**Band gaps of crystals of space group Imm2 that contain antimony**

For 6 crystals of space group Imm2 that contain antimony, we calculated the band gaps with LAK, using VASP. The results are collected in the table below. Before these calculations, the structures had been relaxed with PBE. Unlike the other columns, the mean atomic mass is simply worked out from the formula.

\begin{tabular}{lrr}
\hline
crystal & mean atomic mass (u) & band gap (eV) \\
\hline
Al6GaSbAs6 & 57.4 & 1.675 \\
Al4GaIn2Sb7 & 90.0 & 0.935 \\
GeSb2Te2S2 & 90.8 & 0.000 \\
Al2GaIn2Sb5 & 96.2 & 0.707 \\
In5Sb4As & 113.6 & 0.000 \\
GaIn2Tl2Sb5 & 131.7 & 0.000 \\
\hline
\end{tabular}

In most cases, the crystal with the higher mean atomic mass has the smaller band gap. An example that does not fit is Al2GaIn2Sb5, whose mean atomic mass (96.2 u) is higher than that of GeSb2Te2S2 (90.8 u), although its band gap (0.707 eV) is larger than that of GeSb2Te2S2 (0.000 eV). The calculations do not establish that all of these crystals can be made, and a few of them exist only on paper.